**Table of transverse speed of sound, elastic constant C33 and elastic constant C44 for crystals of space group R-3**

The table lists the transverse speed of sound, elastic constant C33 and elastic constant C44 of 10 crystals of space group R-3, calculated with SevenNet-l3i5 in SevenNet 0.13.0.

| crystal | transverse speed of sound (km/s) | C33 (GPa) | C44 (GPa) |
|---|---|---|---|
| CoCu5Sn6 | 1.52 | 122.2 | 35.2 |
| ScInO3 | 3.46 | 215.7 | 66.0 |
| Al3GaS6 | 3.33 | 113.9 | 21.4 |
| La3Pd2 | 0.70 | 45.0 | 4.5 |
| Na2TaSbO6 | 3.49 | 239.3 | 59.6 |
| Li2NbVO6 | 4.37 | 234.7 | 89.3 |
| Al3GaO6 | 5.04 | 309.8 | 77.2 |
| Al3GaSe6 | 2.17 | 70.7 | 14.1 |
| ZnIn2SnO6 | 2.80 | 172.9 | 44.8 |
| Lu3GaO6 | 2.76 | 212.6 | 63.4 |

The transverse speed of sound is usually higher where the elastic constant C33 is higher. Lu3GaO6 runs against this trend: its elastic constant C33 is higher than that of Al3GaS6 (212.6 GPa against 113.9 GPa), yet its transverse speed of sound is lower (2.76 km/s against 3.33 km/s). For the 6 crystals that contain oxygen, the mean transverse speed of sound comes to 3.65 km/s. The other crystals average 1.93 km/s.